## Computed band gaps of selected crystals of space group Pmmm that contain oxygen

For 12 crystals of space group Pmmm that contain oxygen, we calculated the band gaps with rSCAN, using VASP, and collect the results in the following table. The geometries entering these calculations come from a prior relaxation with PBEsol. The column with the mean atomic mass contains no calculated values. These follow from the formula of each crystal.

| crystal | band gap (eV) | mean atomic mass (u) |
|---|---|---|
| ZrHfTiNbO8 | 0.000 | 44.9 |
| Hf2TiNbO8 | 0.000 | 52.1 |
| Zr2TiNbO8 | 0.000 | 37.6 |
| BaSrTiMnO6 | 0.238 | 42.4 |
| SiGeSn2O8 | 1.690 | 38.8 |
| Zr2SiGeO8 | 1.947 | 34.3 |
| Zr2HfSiO8 | 2.215 | 43.1 |
| Hf2SiGeO8 | 2.239 | 48.8 |
| BaSrZrTiO6 | 2.716 | 46.0 |
| SrCaTiSnO6 | 3.281 | 39.0 |
| BaSrZrHfO6 | 3.951 | 59.1 |
| Si3GeO8 | 4.699 | 23.7 |

If the table is split into the 3 crystals that contain niobium and the others, the mean band gap is 0.000 eV for the first group and 2.553 eV for the second. Knowing the band gap of a crystal in this set tells one little about its mean atomic mass.